**Volume per atom and density for crystals that contain barium**

We calculated the volume per atom and density of 13 crystals that contain barium with PBEsol, using GPAW. The values are collected below. The column for mean atomic mass is taken from the formula of each crystal rather than calculated.

| crystal | structure | mean atomic mass (u) | volume per atom (Å³) | density (g/cm³) |
|---|---|---|---|---|
| Ba3P | P6_3/mcm | 110.74 | 54.36 | 3.38 |
| BaZrP2O8 | P-3m1 | 34.87 | 15.06 | 3.85 |
| BaMgC2O6 | R-3m | 28.17 | 12.08 | 3.87 |
| BaSrPI | R3m | 95.71 | 36.17 | 4.39 |
| BaAg2GeS4 | I-42m | 69.24 | 22.90 | 5.02 |
| BaCrTeS | Pmm2 | 87.25 | 27.78 | 5.22 |
| BaCdAs2O7 | P-1 | 46.51 | 14.59 | 5.29 |
| Ba2NbSbSe6 | P-3m1 | 96.32 | 28.64 | 5.59 |
| BaZrTe3 | P6_3/mmc | 122.27 | 32.80 | 6.19 |
| BaCo2As2 | I4/mmm | 81.01 | 18.97 | 7.09 |
| BaWO3 | cubic perovskite | 73.83 | 13.05 | 9.40 |
| BaPb3 | Cu3Au type | 189.73 | 31.71 | 9.94 |
| BaZrPt4 | F-43m | 168.15 | 18.83 | 14.83 |

Crystals with a higher mean atomic mass mostly have a larger volume per atom as well. BaZrPt4 and BaSrPI break the pattern. BaZrPt4 has the higher mean atomic mass, 168.15 u to 95.71 u, but its volume per atom is smaller, 18.83 Å³ to 36.17 Å³. Among the 4 crystals that contain oxygen, the volume per atom averages 13.70 Å³. The other crystals average 30.24 Å³.